Ionisation energy, minimum direct gap and electron affinity for a set of films that contain scandium

In VASP, we ran PBEsol calculations on 14 films that contain scandium. The table holds the resulting ionisation energy, minimum direct gap and electron affinity.

```
crystal              crystal structure                     film  ionisation energy (eV)  minimum direct gap (eV)  electron affinity (eV)
Sc2S3(010)                        C2/m                   16.4 Å                    5.42                     1.06                    4.41
ScInN2(010)                       C2/m                    6.5 Å                    4.40                     0.30                    4.10
ScAlIn2N4(010)                       –    8 Å, N at the surface                    4.92                     1.19                    3.73
ScInO3(11-20)                      R3m                    3.4 Å                    5.74                     2.14                    3.60
NaScSi2O6(001)                    C2/c                   10.3 Å                    5.68                     2.40                    3.28
Sc5Al3Ga2N10(11-20)                  –   8 Å, Ga at the surface                    3.77                     0.73                    3.25
Sc2GaN3(010)                      Immm                    8.9 Å                    4.08                     0.92                    3.23
Sc3C2F(11-20)                    P-3m1                    5.0 Å                    3.45                     0.27                    3.21
Li2ScInO4(100)                   I-4m2                    8.5 Å                    5.34                     2.95                    2.74
CsScF4(100)                      I-4m2                   16.2 Å                    7.95                     5.76                    2.41
ScAl3O6(100)                         –  12 Å, Sc at the surface                    6.61                     4.69                    2.11
Ba9Sc2GaN9(0001)                     –   8 Å, Sc at the surface                    2.41                     0.70                    2.04
LaYSc2O6(010)                       Cm                    6.9 Å                    4.50                     2.82                    1.73
ScAlSi2O7(001)                       –   9 Å, Sc at the surface                    3.35                     2.35                    0.99
```

The largest minimum direct gap in the table belongs to CsScF4(100) and the smallest minimum direct gap to Sc3C2F(11-20). The minimum direct gap and the ionisation energy tend to move together in this table, although not every pair of crystals follows the pattern. Not every pair fits. Take ScAlSi2O7(001) (minimum direct gap 2.35 eV, ionisation energy 3.35 eV) and ScInN2(010) (minimum direct gap 0.30 eV, ionisation energy 4.40 eV): ScAlSi2O7(001) has the larger minimum direct gap, yet its ionisation energy is lower. Among the crystals in the table, 5 contain nitrogen. Their mean minimum direct gap is 0.77 eV, compared with 2.72 eV for all others.